# Surface energy and mean nearest-neighbour distance of films that contain gallium

The values in the following table are the surface energy and mean nearest-neighbour distance of 13 films that contain gallium. I obtained them from PET-OMat-S+D3(BJ) calculations carried out in UPET 0.3.1.

```
crystal,crystal structure,film,surface energy (J/m²),mean nearest-neighbour distance (Å)
GaSb(10-10),wurtzite,3.8 Å,0.5,2.641
Ga3SbAs2(11-20),P3m1,4.2 Å,0.6,2.464
GaIn2P3(100),I-4m2,4.0 Å,0.7,2.421
SrAlGaSe4(101),P4/nbm,12.0 Å,0.7,2.478
GaAlAs2(11-20),P3m1,4.0 Å,0.7,2.418
Al2Ga3P5(100),I-4m2,3.9 Å,0.9,2.306
AlGa3As2P2(010),Cm,5.9 Å,1.0,2.376
Al2GaAsP2(11-20),P3m1,5.9 Å,1.1,2.360
GaAlP2(100),P-4m2,17.3 Å,1.1,2.346
AlGaCu2O4(11-20),P-3m1,5.9 Å,1.4,1.837
GaInN2(11-20),P3m1,6.7 Å,1.6,1.956
Ga3Fe(100),P4_2/mnm,6.2 Å,1.8,2.430
GaAlN2(11-20),P3m1,4.8 Å,2.4,1.847
```

I find the highest surface energy for GaAlN2(11-20) and the lowest for GaSb(10-10), at 2.4 J/m² and 0.5 J/m² respectively. A larger mean nearest-neighbour distance mostly goes with a lower surface energy in this table. Compare Ga3Fe(100) and Al2Ga3P5(100). Although the mean nearest-neighbour distance of Ga3Fe(100) (2.430 Å) is larger than that of Al2Ga3P5(100) (2.306 Å), the surface energy of Ga3Fe(100) (1.8 J/m²) is higher than that of Al2Ga3P5(100) (0.9 J/m²).